Electron affinity, minimum direct gap and ionisation energy in films that contain gallium

For 16 films that contain gallium, the electron affinity, minimum direct gap and ionisation energy given below were obtained from PBE calculations performed in GPAW 26.7.0. Structural relaxation preceded the calculations and was carried out with PBEsol.

| crystal | crystal structure | film | electron affinity (eV) | minimum direct gap (eV) | ionisation energy (eV) |
|---|---|---|---|---|---|
| ZnGaPS(11-20) | R3m | 5.7 Å | 4.483 | 1.28 | 5.70 |
| Al4GaSb5(100) | Imm2 | 4.4 Å | 3.485 | 1.42 | 4.87 |
| GaTlAsP(11-20) | P3m1 | 4.1 Å | 3.739 | 1.72 | 5.42 |
| Ga3As2N(10-10) | – | 10 Å, N at the surface | 4.686 | 0.19 | 4.87 |
| AlGaSbAs(11-20) | P3m1 | 4.2 Å | 3.725 | 1.63 | 5.35 |
| GaAlN2(010) | Cm | 7.9 Å | 3.489 | 2.26 | 5.75 |
| Al2Ga3Sb5(100) | Imm2 | 8.7 Å | 3.814 | 0.67 | 4.49 |
| Al2GaInS6(010) | Cm | 3.7 Å | 3.820 | 1.52 | 5.34 |
| Al4GaAs5(100) | I-4 | 9.0 Å | 4.231 | 0.57 | 4.79 |
| Ga3Sb2P(10-10) | – | 11 Å, P at the surface | 4.486 | 0.42 | 4.90 |
| Al4Ga2Sb3As3(11-20) | – | 9 Å, As at the surface | 4.095 | 0.89 | 4.92 |
| Ga2InSb2As(11-20) | P3m1 | 4.3 Å | 3.517 | 1.51 | 4.77 |
| Ga2In2AsP2N(11-20) | – | 8 Å, N at the surface | 4.193 | 1.00 | 5.19 |
| Al5GaSeC3S2(10-10) | – | 10 Å, Ga at the surface | 3.448 | 1.49 | 4.93 |
| AlGa2SbP2(11-20) | P3m1 | 8.0 Å | 4.119 | 1.23 | 5.02 |
| GaAlAs2(010) | Cm | 4.0 Å | 3.518 | 2.00 | 5.28 |

Crystals with a higher ionisation energy tend to have a larger minimum direct gap. Al4Ga2Sb3As3(11-20) and Ga2InSb2As(11-20) run counter to this trend. The ionisation energy is 4.92 eV for Al4Ga2Sb3As3(11-20) and 4.77 eV for Ga2InSb2As(11-20), whereas the minimum direct gap is 0.89 eV and 1.51 eV, so that the minimum direct gap of Al4Ga2Sb3As3(11-20) is smaller despite its higher ionisation energy. With almost equal ionisation energy, 4.90 eV for Ga3Sb2P(10-10) and 4.93 eV for Al5GaSeC3S2(10-10), the two crystals still differ markedly in minimum direct gap, at 0.42 eV and 1.49 eV.